Crystals of four elements and their formation energy and shear modulus

We consider here 8 crystals of four elements, whose formation energy and shear modulus were computed with PET-MAD-S 1.6 in UPET and are listed in the table that follows.

```
crystal             formation energy (eV/atom)  shear modulus (GPa)
TaNb4C2N3 (Pm)                           −1.03                180.7
TiNb2CN2 (Imm2)                          −1.26                137.2
Hf3TiAl2C2 (P-3m1)                       −0.79                113.2
Al2Ga2SbAs3 (C2)                         −0.44                 37.0
Pb12TeSeS10 (C2/m)                       −0.68                 25.8
AlGaIn2Sb4 (P3m1)                        −0.21                 24.0
Ac4LiHgGe2 (R-3m)                        −0.47                  7.6
CsRbBa2I6 (Pmn2_1)                       −2.12                  6.0
```

As far as these crystals are concerned, the shear modulus and the formation energy seem to vary independently. The extremes of shear modulus are found in TaNb4C2N3 (180.7 GPa) and CsRbBa2I6 (6.0 GPa).